For 7 crystals that contain vanadium, we calculated the maximum atomic spin moments with LDA as implemented in GPAW. The calculations do not provide the mean atomic mass. It is obtained from the formula of each crystal.

```
crystal    structure  mean atomic mass (u)  max. spin moment of an atom (μB)
VAu3      Cu3Au type                160.46                             2.312
VPtSi           Pnma                 91.37                             0.280
Zr2VN3        I4/mmm                 45.90                             0.000
HfTi2VO8          P2                 37.76                             0.786
NbV3O8          C222                 31.14                             1.206
VFeO4           Cmmm                 28.46                             1.296
VO2         I4_1/amd                 27.65                             0.938
```

In this table, the maximum atomic spin moment and the mean atomic mass show no clear relation. VAu3 shows the largest maximum atomic spin moment, 2.312 μB. At the other end, Zr2VN3 has the smallest maximum atomic spin moment, 0.000 μB.